Data set: maximum zone-centre phonon frequency without LO shift, bulk modulus and Young's modulus of crystals of space group Imm2

UPET 0.3.1 was used with PET-OMat-S to calculate the maximum zone-centre phonon frequency without LO shift, bulk modulus and Young's modulus of the 14 crystals of space group Imm2 tabulated below.

| crystal | max. phonon at Γ, no LO shift (cm⁻¹) | bulk modulus (GPa) | Young's modulus (GPa) |
|---|---|---|---|
| Al2Se2S | 471.48 | 24 | 41.18 |
| Ga2In3Sb4As | 207.09 | 41 | 54.99 |
| Hg7SeS6 | 255.53 | 47 | 44.75 |
| In3SbP2 | 300.34 | 49 | 67.23 |
| Ge2Pb5C3 | 459.64 | 54 | 66.48 |
| AlGa4SbAs4 | 357.52 | 57 | 89.38 |
| InB2Sb3 | 528.69 | 66 | 95.52 |
| Ga3SbPN | 416.08 | 73 | 88.58 |
| TiTaAl8Co2 | 442.87 | 124 | 142.48 |
| TiTa2MoO8 | 756.94 | 197 | 223.18 |
| W3MoSi7Ge | 415.54 | 205 | 364.40 |
| ZrHf4C2N3 | 594.58 | 241 | 396.16 |
| NbWMo2 | 267.77 | 243 | 260.32 |
| HfTiNbN3 | 589.10 | 267 | 323.55 |

HfTiNbN3 has the highest bulk modulus of all entries, at 267 GPa. At the other end is Al2Se2S, with 24 GPa. On the whole, bulk modulus and Young's modulus rise together: where the bulk modulus is higher, the Young's modulus tends to be higher as well. The trend does not hold for NbWMo2 and W3MoSi7Ge. Although NbWMo2 has the higher bulk modulus of the two (243 GPa versus 205 GPa), its Young's modulus of 260.32 GPa is lower than that of W3MoSi7Ge (364.40 GPa). HfTiNbN3 and ZrHf4C2N3 also run against the trend. At 267 GPa, the bulk modulus of HfTiNbN3 is higher than that of ZrHf4C2N3, which is 241 GPa. Even so, HfTiNbN3 has the lower Young's modulus: 323.55 GPa, compared with 396.16 GPa for ZrHf4C2N3. Splitting the table, the 3 crystals that contain molybdenum average 215 GPa in bulk modulus, and the remainder 95 GPa.